For 9 crystals that contain zirconium, the longitudinal speed of sound and shear modulus were calculated with SevenNet-0 using SevenNet 0.13.0. The results are collected in the following table.

\begin{tabular}{lrrr}
\hline
crystal & structure & longitudinal speed of sound (km/s) & shear modulus (GPa) \\
\hline
ZrNiSn & P-62m & 4.37 & 24.5 \\
ZrWSi2 & Pmc2\_1 & 5.37 & 48.0 \\
Sr3ZrRuO7 & I4mm & 6.16 & 58.9 \\
Ba3ZrHf2O9 & P4/mmm & 6.20 & 94.4 \\
ZrHf2NbO8 & R3m & 6.56 & 96.7 \\
ZrAl2PbO6 & P4/mmm & 6.81 & 97.1 \\
NaLaZr2O6 & P4/mmm & 7.08 & 69.6 \\
ZrTiNbO6 & P3m1 & 7.49 & 84.5 \\
ZrTiC2 & P4/mmm & 8.99 & 158.6 \\
\hline
\end{tabular}

- There is a general tendency for the longitudinal speed of sound to be higher in crystals whose shear modulus is higher.
- Comparing Ba3ZrHf2O9 with NaLaZr2O6 gives a counterexample. The shear modulus is higher for Ba3ZrHf2O9 (94.4 GPa against 69.6 GPa), while the longitudinal speed of sound is lower (6.20 km/s against 7.08 km/s).
- The shear modulus ranges from 24.5 GPa for ZrNiSn to 158.6 GPa for ZrTiC2.